Films that contain oxygen and their maximum atomic spin moment and band gap

Each row is one of 7 films that contain oxygen, and the columns give its maximum atomic spin moment and band gap as calculated with HSE03 using the unnamed plane-wave code. All structures had first been relaxed with a separate method, PBEsol.

| crystal | crystal structure | film | max. spin moment of an atom (μB) | band gap (eV) |
|---|---|---|---|---|
| Ti3SeO5(110) | – | 10 Å, Se at the surface | 0.309 | 0.00 |
| Nb2VWO8(010) | Cmm2 | 6.8 Å | 1.665 | 0.00 |
| Li10V3Al5Co2O20(100) | – | 10 Å, Co at the surface | 2.461 | 0.38 |
| Zn2CuPbO4(110) | – | 8 Å, Pb at the surface | 0.619 | 1.55 |
| Zn2CuGeO4(110) | – | 8 Å, Ge at the surface | 0.705 | 2.34 |
| Li2VAlO4(100) | – | 10 Å, V at the surface | 1.471 | 2.65 |
| MgZn2CuO4(110) | – | 8 Å, Mg at the surface | 0.702 | 2.78 |

Start with the extremes: the maximum atomic spin moment is largest for Li10V3Al5Co2O20(100), at 2.461 μB, and smallest for Ti3SeO5(110), at 0.309 μB. The band gap does not follow the maximum atomic spin moment in any clear way here. The 3 crystals that contain vanadium have a mean maximum atomic spin moment of 1.866 μB, the others one of 0.584 μB.